Calculated mean nearest-neighbour distance, formation energy and density for crystals that contain phosphorus

Listed here are 14 crystals that contain phosphorus with their mean nearest-neighbour distance, formation energy and density. These are calculated values, obtained with LDA in VASP 6.6.1, not measurements. The mean atomic mass is given from the formula of each crystal. No calculation of the structure enters it.

| crystal | structure | mean nearest-neighbour distance (Å) | mean atomic mass (u) | formation energy (eV/atom) | density (g/cm³) |
|---|---|---|---|---|---|
| Cs2Zn2B2AsP3O16 | P1 | 1.66 | 32.4 | -2.416 | 3.88 |
| Al5InPN5 | P3m1 | 1.94 | 29.2 | -1.284 | 3.94 |
| SrNbPS6 | P312 | 2.33 | 44.9 | -0.898 | 3.37 |
| LiCo6P4 | P-6m2 | 2.22 | 44.0 | -0.814 | 6.89 |
| Al3In3P2N4 | P3m1 | 2.08 | 45.3 | -0.495 | 4.79 |
| Al2AsP | P-6m2 | 2.54 | 40.0 | -0.346 | 3.98 |
| SrAg4P2 | R-3m | 2.63 | 83.0 | -0.314 | 7.48 |
| Ga3In2As3P2 | R3m | 2.43 | 72.6 | -0.275 | 5.20 |
| GaIn2P3 | P3m1 | 2.43 | 65.4 | -0.251 | 4.71 |
| Ga3InSbP3 | R3m | 2.42 | 67.3 | -0.229 | 4.91 |
| Ga2In2As3P | R3m | 2.46 | 78.1 | -0.227 | 5.38 |
| In3AsP2 | Imm2 | 2.54 | 80.2 | -0.210 | 5.19 |
| In6As5P | P3m1 | 2.59 | 91.2 | -0.202 | 5.60 |
| Al3Ga3Sb5P | P3m1 | 2.56 | 77.5 | -0.157 | 4.80 |

Among these crystals the mean nearest-neighbour distance is largest for SrAg4P2 and smallest for Cs2Zn2B2AsP3O16, with values of 2.63 Å and 1.66 Å. As a rule, crystals with a higher mean atomic mass also have a larger mean nearest-neighbour distance, though the tendency is not strict. Ga3InSbP3 and Al2AsP show an exception. The mean atomic mass is higher for Ga3InSbP3 (67.3 u, against 40.0 u for Al2AsP), yet the mean nearest-neighbour distance of Ga3InSbP3 is smaller: 2.42 Å against 2.54 Å.